This table holds calculated values of the density and volume per atom for 7 crystals that contain molybdenum. The calculations were done in GPAW at the PBEsol+D4 level. The mean atomic mass is not a calculated result. It follows directly from the chemical formula.

<table>
<tr><th>crystal</th><th>structure</th><th>density (g/cm³)</th><th>volume per atom (Å³)</th><th>mean atomic mass (u)</th></tr>
<tr><td>PtMo</td><td>WC type</td><td>16.38</td><td>14.8</td><td>145.52</td></tr>
<tr><td>WMo</td><td>Cmmm</td><td>15.17</td><td>15.3</td><td>139.90</td></tr>
<tr><td>PtMo3</td><td>Cu3Au type</td><td>13.46</td><td>14.9</td><td>120.73</td></tr>
<tr><td>Mo3Si</td><td>Pm-3n</td><td>9.24</td><td>14.2</td><td>78.98</td></tr>
<tr><td>MoTe2</td><td>P6_3/mmc</td><td>8.39</td><td>23.2</td><td>117.05</td></tr>
<tr><td>MoP</td><td>WC type</td><td>7.55</td><td>13.9</td><td>63.46</td></tr>
<tr><td>MoS2</td><td>P-3m1</td><td>5.45</td><td>16.2</td><td>53.36</td></tr>
</table>

Among these crystals, MoTe2 has the largest volume per atom, at 23.2 Å³, and MoP the smallest volume per atom, at 13.9 Å³. If we compare the volume per atom with the density, no consistent pattern appears for these crystals. We can write the density as the mean atomic mass divided by the volume per atom. For masses in u and volumes in Å³, this quotient times 1.6605 is the density in g/cm³.